## Calculated outward shift of the neighbours, maximum shift of a host atom, defect formation energy and gap between filled and empty levels of point defects in crystals that contain carbon

For this part of the work we calculated the outward shift of the neighbours, maximum shift of a host atom, defect formation energy and gap between filled and empty levels of 10 point defects in crystals that contain carbon, using PBEsol as implemented in VASP 6.6.1, and the results are collected in the table below.

```
crystal    crystal structure                                                                         defect  mean outward shift of neighbours (Å)  max. shift of a host atom (Å)  defect formation energy (eV)  gap between filled and empty levels (eV)
Si4GeC3               P6_3mc                                             Si-on-C antisite, cell of 32 atoms                                  0.26                          0.398                         1.690                                     0.000
Hf2Si3C5                P3m1                                     Si vacancy (site 3 of 3), cell of 29 atoms                                  0.31                          0.410                         7.228                                     0.000
Si3Ge2C5                 R3m                                     Si vacancy (site 1 of 3), cell of 39 atoms                                  0.18                          0.180                         5.954                                     0.000
B4C                     R-3m                              B vacancy (next to 5 B and 1 C), cell of 29 atoms                                  0.06                          0.181                         4.434                                     0.000
Si4SnC5                 P3m1                                      C vacancy (site 2 of 5), cell of 29 atoms                                 -0.10                          0.164                        -0.043                                     0.025
TiSi2C3                 P3m1                                     Si vacancy (site 2 of 4), cell of 47 atoms                                  0.42                          0.493                         6.846                                     0.335
CaCN2                   R-3m          C vacancy, −0.5% biaxial strain in the (0001) plane, cell of 31 atoms                                 -0.60                          0.597                         3.399                                     0.926
Si2GeSnC4                 Pm                                            Ge-on-Sn antisite, cell of 32 atoms                                 -0.13                          0.134                        -1.440                                     1.040
SiC                    I-4m2      C-on-Si antisite, +1% biaxial strain in the (001) plane, cell of 32 atoms                                 -0.22                          0.218                         4.231                                     1.069
SiC3                     R3m  C-on-Si antisite, −0.75% biaxial strain in the (0001) plane, cell of 28 atoms                                 -0.19                          0.201                        -0.413                                     1.489
```

The table suggests that a larger outward shift of the neighbours goes, more often than not, with a smaller gap between filled and empty levels. This tendency does not hold everywhere. The Si vacancy in TiSi2C3 has a larger outward shift of the neighbours than the B vacancy in B4C (0.42 Å against 0.06 Å), yet its gap between filled and empty levels of 0.335 eV is larger than the 0.000 eV of the B vacancy in B4C.

The defects are neutral, and their energies refer to atoms exchanged with the pure elements.